**Crystals that contain strontium compared by minimum optical phonon frequency, Young's modulus and effective electron mass**

This table summarises the minimum optical phonon frequency, Young's modulus and effective electron mass of 14 crystals that contain strontium. The values are not measured but were calculated with PBEsol in VASP 6.6.1.

| crystal | structure | min. optical phonon at Γ (cm⁻¹) | Young's modulus (GPa) | electron mass (mₑ) |
|---|---|---|---|---|
| Sr2ScNbO6 | Fm-3m | -154 | 242.4 | 0.6 |
| BaSrTi2O6 | Fm-3m | -133 | 289.2 | 0.6 |
| SrCaTi2O6 | P4/mmm | -132 | 280.5 | 0.5 |
| SrHf2PbO6 | P4/mmm | -91 | 249.7 | 0.6 |
| NaSr2AsI2 | P-6m2 | 38 | 29.4 | 0.2 |
| RbSr2AsBr2 | P-6m2 | 40 | 34.5 | 0.2 |
| SrIF | P4/nmm | 59 | 34.5 | 0.4 |
| Sr2ScNbO6 | Amm2 | 60 | 178.1 | 1.1 |
| NaSr2AuO4 | P4/mmm | 62 | 126.4 | 0.7 |
| Sr6TiO8 | Fm-3m | 71 | 151.6 | 1.1 |
| SrBi2O6 | P-31m | 82 | 93.6 | 0.4 |
| SrBrF | P4/nmm | 91 | 60.4 | 0.5 |
| SrCaH4 | Pmc2_1 | 95 | 73.6 | 0.7 |
| Sr2SiGeO6 | Fm-3m | 118 | 342.9 | 0.2 |

In these data, knowledge of the Young's modulus gives little indication of the minimum optical phonon frequency. Of the crystals listed, Sr2SiGeO6 has the highest minimum optical phonon frequency, at 118 cm⁻¹, and Sr2ScNbO6 (Fm-3m) the lowest minimum optical phonon frequency, at -154 cm⁻¹. A mean minimum optical phonon frequency of -65 cm⁻¹ is found for the 3 crystals that contain titanium, as against 36 cm⁻¹ for the rest of the table. The table follows the common practice of reporting imaginary phonon frequencies as negative values. A structure with one or more of these is not stable in the form considered. Whether all of these crystals can actually be made is not something calculations of this kind reveal, and several exist only on paper.